**Point defects in crystals that contain silicon: gap between filled and empty levels and outward shift of the neighbours**

Each of the 18 point defects in crystals that contain silicon below appears with its gap between filled and empty levels and outward shift of the neighbours, computed with PBE in VASP.

```
crystal     crystal structure                                                                                       defect  gap between filled and empty levels (eV)  mean outward shift of neighbours (Å)
SiC                    P6_3mc  C-on-Si antisite (site 2 of 2), −0.75% biaxial strain in the (0001) plane, cell of 32 atoms                                       1.5                                -0.181
Si4PbC5                   R3m                                                    C vacancy (site 2 of 5), cell of 29 atoms                                       0.0                                 0.017
Si2Ge3SnN8                 Pm                                                    N vacancy (site 4 of 8), cell of 27 atoms                                       0.0                                 0.147
HfSi3O8                    P2                                                   Si vacancy (site 3 of 3), cell of 23 atoms                                       0.0                                 0.187
SiGe5N8                 F-43m                                                   Ge vacancy (4-fold site), cell of 27 atoms                                       0.1                                 0.234
MgSiN2                 Pna2_1                                                    N vacancy (site 2 of 2), cell of 31 atoms                                       0.4                                 0.024
Si4GeSnN8                  Pm                                            Ge-on-Si antisite (site 2 of 4), cell of 28 atoms                                       2.5                                 0.082
SiO2                       C2                                                    O vacancy (site 3 of 5), cell of 23 atoms                                       4.7                                -0.212
Si2GeN4                P2_1/m                                                    N vacancy (site 3 of 4), cell of 27 atoms                                       0.0                                -0.067
Si4SnC5                  P3m1                                                    C vacancy (site 4 of 5), cell of 29 atoms                                       0.0                                -0.014
NaTiSi2O6                C2/c                                                    O vacancy (site 2 of 3), cell of 39 atoms                                       0.3                                -0.213
Si3Sn                   P-4m2                                                          Si-on-Sn antisite, cell of 32 atoms                                       0.3                                -0.180
WSi2                   P6_222                                                                 Si vacancy, cell of 26 atoms                                       0.0                                -0.041
SiGe2SnO8                Pmmm                                            Sn-on-Ge antisite (site 2 of 2), cell of 36 atoms                                       1.4                                 0.106
Ru4Si3Ge                   R3                                                                 Ge vacancy, cell of 31 atoms                                       0.0                                -0.068
Si4Ge3Sn                  R3m                                            Si-on-Ge antisite (site 2 of 3), cell of 32 atoms                                       0.1                                -0.036
SiS2                    I-42d                                                           S-on-Si antisite, cell of 24 atoms                                       1.0                                 0.128
SiSnC2                  P-4m2                                                          Sn-on-Si antisite, cell of 32 atoms                                       1.2                                 0.228
```

Between outward shift of the neighbours and gap between filled and empty levels, the table shows no evident trend.